The table below lists the maximum atomic spin moments of 9 crystals of three elements, as calculated with PBEsol in VASP 6.6.1. Prior to these calculations, all structures were relaxed with PBE. The mean atomic mass is included for reference. It is obtained from the formula, not from the calculations.

| crystal | structure | max. spin moment of an atom (μB) | mean atomic mass (u) |
|---|---|---|---|
| FeReAs | P-62m | 0.3 | 106 |
| MnCdS2 | P3m1 | 4.3 | 58 |
| HfVO4 | P2_1 | 1.0 | 49 |
| Fe5GeB2 | I4/mcm | 2.2 | 47 |
| BeFeNi2 | P4/mmm | 2.6 | 46 |
| MnSnO3 | R-3 | 4.4 | 44 |
| FeNiO3 | R32 | 2.1 | 33 |
| TiVO4 | I-4m2 | 1.0 | 27 |
| MgFeO3 | R-3 | 1.7 | 26 |

The smallest maximum atomic spin moment is obtained for FeReAs, with 0.3 μB, and the largest for MnSnO3, with 4.4 μB. No consistent connection is found between the maximum atomic spin moment and the mean atomic mass of the crystals listed.